**The volume per atom and density of states near the Fermi level of crystals that contain calcium from calculation**

Here we turn to 9 crystals that contain calcium. Their volume per atom and density of states near the Fermi level, as listed in the table, come from calculations with r2SCAN performed in VASP. The column for mean atomic mass stands apart from the others, being derived from the formula rather than calculated.

```
crystal           structure  volume per atom (Å³)  mean atomic mass (u)  DOS within 0.2 eV of the Fermi level (states/eV per atom)
Ca4SnBi                P4mm                33.398                 81.33                                                       0.69
CaPbBi2              P4/mmm                30.693                166.31                                                       0.52
BaCa3O                Pm-3m                30.660                 54.71                                                       0.52
CaSnBi2              P4/mmm                29.555                144.19                                                       0.50
CaLi2           cubic Laves                28.630                 17.99                                                       0.75
CaNi2Si2             I4/mmm                15.161                 42.73                                                       0.54
CaGa2H2               P-3m1                14.288                 36.31                                                       0.04
SrCaNb2O6              Imm2                12.752                 40.95                                                       0.29
CaCuH3     cubic perovskite                 9.295                 21.33                                                       0.03
```

The density of states near the Fermi level ranges from 0.03 states/eV per atom for CaCuH3 to 0.75 states/eV per atom for CaLi2. A higher density of states near the Fermi level generally goes along with a larger volume per atom in this table. Counter to this trend, the density of states near the Fermi level of CaLi2 (0.75 states/eV per atom) is higher than that of CaPbBi2 (0.52 states/eV per atom), and yet the volume per atom of CaLi2 (28.630 Å³) is smaller than that of CaPbBi2 (30.693 Å³). Another departure concerns CaNi2Si2, whose density of states near the Fermi level of 0.54 states/eV per atom is higher than the 0.50 states/eV per atom of CaSnBi2. Even so, the volume per atom of CaNi2Si2 (15.161 Å³) is smaller than that of CaSnBi2 (29.555 Å³).